Table of volume per atom, Poisson's ratio and transverse speed of sound, crystals that contain tellurium

Below are 9 crystals that contain tellurium with their volume per atom, Poisson's ratio and transverse speed of sound. Each value was computed in VASP at the PBEsol level.

```
crystal	structure	volume per atom (Å³)	Poisson's ratio	transverse speed of sound (km/s)
FeTeS	Pmn2_1	16.6	0.21	3.654
SrCa3Te4	Pm-3m	32.6	0.24	2.296
ZnSn3Te4	Pm-3m	29.1	0.27	2.033
K4TeSe	P4/mmm	40.5	0.29	1.760
Zn2TeSe	P-4m2	25.1	0.30	2.125
HfSnTe4	I-4	36.0	0.31	1.024
ZnCu2GeTe4	I-42m	26.6	0.31	1.982
HgTe	wurtzite	34.6	0.35	1.319
PdPt3Te8	R-3	23.8	0.36	1.817
```

Of all entries, FeTeS shows the highest transverse speed of sound, 3.654 km/s. At the other end is HfSnTe4, with 1.024 km/s. A higher transverse speed of sound usually goes with a lower Poisson's ratio in this table. PdPt3Te8 goes against this. Its transverse speed of sound is higher than that of HfSnTe4 (1.817 km/s against 1.024 km/s). Yet its Poisson's ratio is higher (0.36 against 0.31). One more exception concerns ZnCu2GeTe4 and K4TeSe. The transverse speed of sound is 1.982 km/s for ZnCu2GeTe4 and 1.760 km/s for K4TeSe, so it is higher for ZnCu2GeTe4. The Poisson's ratio is 0.31 for ZnCu2GeTe4 and 0.29 for K4TeSe. So ZnCu2GeTe4 has the higher Poisson's ratio here as well.